Calculations with DSH in the unnamed code provided the band gaps of the 10 crystals that contain sulfur in the table. The structures used in these calculations had previously been relaxed with r2SCAN. The column of mean atomic masses follows from the formulas and requires no calculation of the crystals.

```
crystal     structure  mean atomic mass (u)  band gap (eV)
ZnS               R3m                  48.7          4.056
ZnCd3S4         I-42m                  66.4          2.817
CaWS4          I4_1/a                  58.7          2.009
BeCd3S4         I-42m                  59.3          3.181
Ga4Te2SeS3         Cm                  70.9          3.373
AlCuS2       P6_3/mmc                  38.7          2.967
BaWS4          I4_1/a                  74.9          2.913
Ga2TeSeS           Cc                  75.6          3.229
Ga2TeS2        I4_1md                  66.2          3.539
BaCaW2S8          I-4                  66.8          2.456
```

No clear relation between the mean atomic mass and the band gap is apparent in this table. Synthesizability is not addressed by calculations of this type, and some of these crystals are hypothetical.